## Computed maximum shift of a host atom and defect formation energy across ruthenium vacancies

The table lists the maximum shift of a host atom and defect formation energy of 19 ruthenium vacancies, calculated with MACE-MPA-0 in MACE 0.3.16.

```
crystal      crystal structure                                                                 defect  max. shift of a host atom (Å)  defect formation energy (eV)
RuWN                    P4/nmm                                           Ru vacancy, cell of 23 atoms                           0.70                           1.3
RuP2                      Pnnm                                           Ru vacancy, cell of 23 atoms                           0.23                           3.8
NiRuSi2                   P2_1                                           Ru vacancy, cell of 31 atoms                           0.23                           1.8
RuAs2                     Pnnm                                           Ru vacancy, cell of 23 atoms                           0.18                           2.6
FeRu2Sn                Heusler                                           Ru vacancy, cell of 31 atoms                           0.14                           0.6
RuP4                       P-1                             Ru vacancy (site 1 of 2), cell of 29 atoms                           0.14                           1.2
TiTaRu2                Heusler                                           Ru vacancy, cell of 31 atoms                           0.14                           2.0
YRu3B2                  P6/mmm                                           Ru vacancy, cell of 35 atoms                           0.08                           2.2
Al2Ru                   I4/mmm  Ru vacancy, −0.5% biaxial strain in the (001) plane, cell of 26 atoms                           0.08                           2.6
PtRu3                     Imm2                   Ru vacancy (next to 3 Pt and 9 Ru), cell of 35 atoms                           0.07                           1.9
Al4CuRu                   I422                                           Ru vacancy, cell of 23 atoms                           0.07                           2.7
Al3CoRu2                  Cmmm                                           Ru vacancy, cell of 23 atoms                           0.05                           1.6
Ru6WMo                   P-6m2                             Ru vacancy (site 2 of 2), cell of 23 atoms                           0.04                           2.9
IrRu5                      R32                   Ru vacancy (next to 3 Ir and 9 Ru), cell of 23 atoms                           0.04                           2.7
RhRu11                    Amm2                             Ru vacancy (site 8 of 8), cell of 35 atoms                           0.04                           2.9
IrRu                   WC type                                           Ru vacancy, cell of 35 atoms                           0.03                           2.0
Al6CoRh2Ru3               Cmmm                             Ru vacancy (site 1 of 2), cell of 35 atoms                           0.03                           1.6
Ir5Ru3                    Amm2                             Ru vacancy (site 2 of 3), cell of 31 atoms                           0.02                           1.9
Ru7Mo                     Cmm2                             Ru vacancy (site 4 of 4), cell of 31 atoms                           0.02                           2.8
```

In this table, the maximum shift of a host atom and the defect formation energy show no clear relation. The defects considered are neutral. Defect energies are given for atoms exchanged with the pure elements.